### Crystals of space group Pmc2_1, calculated mean nearest-neighbour distance and density

The table lists the mean nearest-neighbour distance and density of 10 crystals of space group Pmc2_1, calculated with r2SCAN in VASP 6.6.1. No calculation is needed for the mean atomic mass, which follows from the formula.

| crystal | mean atomic mass (u) | mean nearest-neighbour distance (Å) | density (g/cm³) |
|---|---|---|---|
| Ga2PN | 46 | 2.0739 | 4.96 |
| ScNbP2 | 50 | 2.5472 | 5.17 |
| ScNbB2 | 40 | 2.1367 | 5.39 |
| Zn2TeSe | 84 | 2.5063 | 5.48 |
| ZnGaNO | 41 | 1.9225 | 5.85 |
| CoNi3Si4 | 43 | 2.2579 | 6.11 |
| ZrTaSi2 | 82 | 2.5354 | 8.35 |
| TaVGe4 | 87 | 2.5899 | 9.02 |
| ZrIr2MoSi2 | 105 | 2.4851 | 11.54 |
| Pt2SiGe | 123 | 2.4315 | 12.90 |

- In most cases, the crystal with the higher density also has the higher mean atomic mass.
- ZnGaNO and ScNbP2 go against this. ZnGaNO has the higher density (5.85 g/cm³ against 5.17 g/cm³), yet its mean atomic mass is lower: 41 u against 50 u.
- Volume per atom: 16.05 Å³ for ScNbP2, 11.72 Å³ for ZnGaNO. Since density equals mean atomic mass over volume per atom, the larger volume of ScNbP2 makes it less dense than ZnGaNO despite its heavier atoms.
- For the 4 crystals that contain silicon, the density averages 9.72 g/cm³. For the remaining crystals it averages 5.98 g/cm³.
- Pt2SiGe has the highest density in the table, 12.90 g/cm³, and Ga2PN the lowest, 4.96 g/cm³.
- ScNbB2 and Zn2TeSe have nearly the same density (5.39 g/cm³ and 5.48 g/cm³) but clearly different mean atomic masses: 40 u and 84 u.